Table of minimum direct gap and ionisation energy: films that contain indium

Each row below is one of 7 films that contain indium, with its minimum direct gap and ionisation energy as calculated by VASP 6.6.1 using LDA. We started from structures that had been relaxed with PBEsol.

\begin{tabular}{lrrrr}
\hline
crystal & crystal structure & film & minimum direct gap (eV) & ionisation energy (eV) \\
\hline
AlInO3(11-20) & R3c & 10.3 Å & 1.82 & 7.0 \\
ScAl2InO6(010) & P2\_1/c & 5.1 Å & 2.08 & 6.6 \\
AlIn2AsP2(11-20) & P3m1 & 4.1 Å & 1.91 & 5.7 \\
AlGaIn2P4(010) & Cm & 10.0 Å & 1.59 & 5.6 \\
InN(110) & zinc blende & 14.1 Å & 0.31 & 5.5 \\
GaInSbAs(11-20) & R3m & 4.3 Å & 1.43 & 5.1 \\
In2TeC(11-20) & R3m & 5.9 Å & 0.37 & 4.9 \\
\hline
\end{tabular}

On the whole, ionisation energy and minimum direct gap rise together here: a higher ionisation energy usually comes with a larger minimum direct gap. An example that goes the other way: the ionisation energy of AlInO3(11-20) (7.0 eV) is higher than that of ScAl2InO6(010) (6.6 eV), and still AlInO3(11-20) has a smaller minimum direct gap, 1.82 eV compared with 2.08 eV. The largest minimum direct gap in this set belongs to ScAl2InO6(010) (2.08 eV). The smallest belongs to InN(110) (0.31 eV). If you split the table, the 4 crystals that contain aluminium come to a mean minimum direct gap of 1.85 eV, compared with 0.70 eV for the rest.